## The distance to the site's neighbours and change in volume per atom of point defects in crystals that contain silicon

The following table lists 16 point defects in crystals that contain silicon together with their distance to the site's neighbours and change in volume per atom, values that were obtained from PBEsol calculations carried out in VASP.

\begin{tabular}{lrrrr}
\hline
crystal & crystal structure & defect & mean distance to neighbours (Å) & change in volume (\%) \\
\hline
Si & R-3 & 6.25\% C, −1\% biaxial strain in the (0001) plane & 2.001 & -3.235 \\
Ta3SiC4 & P-43m & 16.7\% Ga & 2.062 & -0.939 \\
Si2Sn & F222 & 10\% Bi, +1.6\% biaxial strain in the (110) plane & 2.691 & 0.098 \\
Si11Sn & P-4m2 & In-doped, cell of 48 atoms & 2.554 & -0.089 \\
ZrTi2PdSi4 & Pm & 25\% Ge & 2.662 & 2.575 \\
CoNiSi2 & Pmn2\_1 & 12.5\% Zn & 2.516 & 1.393 \\
Ga4SiPb & R3m & 6.25\% Sn & 2.983 & 1.580 \\
SiSn & Imm2 & 16.7\% Ge, −1.2\% biaxial strain in the (001) plane & 2.613 & 0.782 \\
HfSi2N4 & Imma & 25\% Sb & 2.114 & 12.904 \\
Si3N4 & I-43d & Se-doped, cell of 28 atoms & 2.242 & 5.950 \\
TaSiC2 & P3m1 & 16.7\% Al & 1.997 & 1.494 \\
Si3Sn & R3m & 25\% As & 2.471 & -2.933 \\
ZrIr2MoSi2 & Pmn2\_1 & Ni-doped, cell of 24 atoms & 2.396 & -1.010 \\
SiGe & P-6m2 & 6.25\% In & 2.548 & 1.725 \\
NbSiC2 & P-4m2 & B-doped, cell of 32 atoms & 2.084 & 0.829 \\
Co2NiSi6 & P-3m1 & 25\% Fe & 2.301 & 0.306 \\
\hline
\end{tabular}

The largest distance to the site's neighbours in the table is found for Ga4SiPb with 6.25% Sn, namely 2.983 Å, and the smallest for TaSiC2 with 16.7% Al, namely 1.997 Å. In this table, the change in volume per atom and the distance to the site's neighbours do not appear to be related in any clear way.